**Table of density, formation energy and volume per atom for crystals that contain gold**

We calculated the density, formation energy and volume per atom of 6 crystals that contain gold. The method was PBEsol, and the program was GPAW. The mean atomic mass comes from the formula alone, not from the calculations.

| crystal | mean atomic mass (u) | density (g/cm³) | formation energy (eV/atom) | volume per atom (Å³) |
|---|---|---|---|---|
| CuAuBiSb (P3m1) | 148 | 11.18 | -0.023 | 22.0 |
| Co2NiAuSn4 (P2/m) | 106 | 9.88 | -0.175 | 17.8 |
| BaGa3Au2 (P-3m1) | 123 | 9.32 | -0.458 | 22.0 |
| In5Au3Sn3Sb (Amm2) | 137 | 8.95 | -0.127 | 25.4 |
| Y2Au2S3O (Pm) | 85 | 6.86 | -1.472 | 20.7 |
| Ga2AgAuS4 (P222_1) | 72 | 5.61 | -0.448 | 21.2 |

CuAuBiSb has the highest formation energy in the table, -0.023 eV/atom. Y2Au2S3O has the lowest, -1.472 eV/atom. The formation energy and the mean atomic mass tend to rise together. A higher formation energy usually comes with a higher mean atomic mass. Among the departures from this tendency is Co2NiAuSn4. Its formation energy of -0.175 eV/atom exceeds the -0.458 eV/atom of BaGa3Au2, whereas its mean atomic mass (106 u) is lower than the 123 u found for BaGa3Au2.